Please find below the shear modulus, bulk modulus, longitudinal speed of sound and volume per atom of 9 crystals of space group Cmmm, which I calculated with PET-MAD-S 1.6 in UPET.

```
crystal,shear modulus (GPa),bulk modulus (GPa),longitudinal speed of sound (km/s),volume per atom (Å³)
TiGeO4,133.3,227.4,8.86,9.88
Sc5InN6,148.5,190.9,8.74,11.51
W2MoO9,110.7,167.0,7.47,14.90
TiSeO4,70.5,162.4,7.29,10.93
WMoS2O2,95.1,209.6,6.83,14.42
W2MoS9,37.7,79.2,5.81,27.26
NbMo,56.1,145.0,4.86,16.82
W2MoSe9,23.5,65.2,4.31,31.46
TaW,70.4,190.7,3.98,16.86
```

The highest longitudinal speed of sound belongs to TiGeO4 (8.86 km/s), and the lowest longitudinal speed of sound to TaW (3.98 km/s). The shear modulus and the longitudinal speed of sound tend to rise together: crystals with a higher shear modulus mostly show a higher longitudinal speed of sound. An exception can be seen in TaW, whose shear modulus (70.4 GPa) is higher than that of W2MoS9 (37.7 GPa), while its longitudinal speed of sound (3.98 km/s) is lower than that of W2MoS9 (5.81 km/s). The shear modulus is 70.5 GPa for TiSeO4 and 70.4 GPa for TaW, practically the same. The longitudinal speed of sound, by contrast, is 7.29 km/s and 3.98 km/s respectively.